Calculated substitution energy, density of states near the Fermi level and change in volume per atom of oxygen-doped crystals

For 18 oxygen-doped crystals, the substitution energy, density of states near the Fermi level and change in volume per atom were calculated with PBE using Quantum ESPRESSO 7.5, and the values are given below.

```
crystal     crystal structure                                                               defect  substitution energy (eV)  DOS within 0.4 eV of the Fermi level (states/eV per atom)  change in volume (%)
ZrC                 rock salt                                            O-doped, cell of 32 atoms                    −4.319                                                        0.2                 −0.33
HfC                 rock salt                                            O-doped, cell of 32 atoms                    −4.129                                                        0.2                 −0.25
V3CN2                   P-3m1                                            O-doped, cell of 24 atoms                    −2.759                                                        0.7                  0.54
TaC                 rock salt                                            O-doped, cell of 32 atoms                    −2.143                                                        0.3                  0.47
Zr4C3N                   R-3m                                            O-doped, cell of 32 atoms                    −1.891                                                        0.2                  0.15
Ti4C3N                   R-3m                                            O-doped, cell of 32 atoms                    −1.885                                                        0.2                  0.32
ZrTi3N4                  Cmmm                                            O-doped, cell of 32 atoms                    −1.725                                                        0.4                  0.31
Ti3CN2                  P-3m1                                            O-doped, cell of 24 atoms                    −1.688                                                        0.4                  0.39
TiN                 rock salt                                            O-doped, cell of 32 atoms                    −1.685                                                        0.4                  0.39
ZrTiN2                 P4/mmm                                            O-doped, cell of 32 atoms                    −1.585                                                        0.4                  0.20
Hf2CN                  P4/mmm                                            O-doped, cell of 32 atoms                    −1.279                                                        0.2                  0.13
HfTiN2                 P4/mmm                                            O-doped, cell of 32 atoms                    −1.263                                                        0.4                  0.19
Ti3Al2MoN2               P3m1                                            O-doped, cell of 32 atoms                    −1.175                                                        0.5                 −0.13
Al3PN2                   P3m1                                            O-doped, cell of 24 atoms                    −1.007                                                        0.1                  1.20
NbN                 NiAs type                                            O-doped, cell of 36 atoms                    −0.793                                                        0.2                  0.28
WN                    WC type  O-doped, +1.2% biaxial strain in the (0001) plane, cell of 36 atoms                    −0.541                                                        0.5                  1.48
Ta6CN2                  P-31m                                            O-doped, cell of 27 atoms                    −0.428                                                        0.4                  0.22
TaN                 NiAs type                                            O-doped, cell of 36 atoms                    −0.376                                                        0.1                  0.31
```

No consistent trend of the change in volume per atom with the density of states near the Fermi level could be identified in the table. The defect energies are calculated for neutral defects, with atoms exchanged with the pure elements.